A look at elastic constant C13, Poisson's ratio and density in crystals that contain sulfur

Here are 10 crystals that contain sulfur with their elastic constant C13, Poisson's ratio and density. Every value comes from a PET-OMat-S+D3(BJ) calculation run in UPET.

| crystal | C13 (GPa) | Poisson's ratio | density (g/cm³) |
|---|---|---|---|
| Sc4CdAs4S (R3m) | 54.39 | 0.4669 | 3.8 |
| Cd6SeS5 (P-62m) | 51.95 | 0.4004 | 6.1 |
| Cd2TeS (I-42d) | 42.24 | 0.3734 | 5.4 |
| AlIn3S6 (R3) | 52.55 | 0.3437 | 4.5 |
| Mg3Zn3Te5S (P3m1) | 27.85 | 0.3415 | 4.5 |
| Sn3Se5S (R3) | 19.10 | 0.2862 | 5.7 |
| HfSnS4 (P3m1) | 9.40 | 0.2649 | 5.3 |
| Ga4Te2SeS (P3m1) | 9.43 | 0.2597 | 5.1 |
| WSeS (P-3m1) | 15.26 | 0.2305 | 8.7 |
| Pt2SnS6 (P-3m1) | 25.49 | 0.2202 | 6.8 |

There is a clear tendency here for a higher Poisson's ratio to come with a higher elastic constant C13. Compare HfSnS4 with Pt2SnS6. HfSnS4 has a higher Poisson's ratio, 0.2649 against 0.2202, and still its elastic constant C13, at 9.40 GPa, is lower than that of Pt2SnS6, at 25.49 GPa.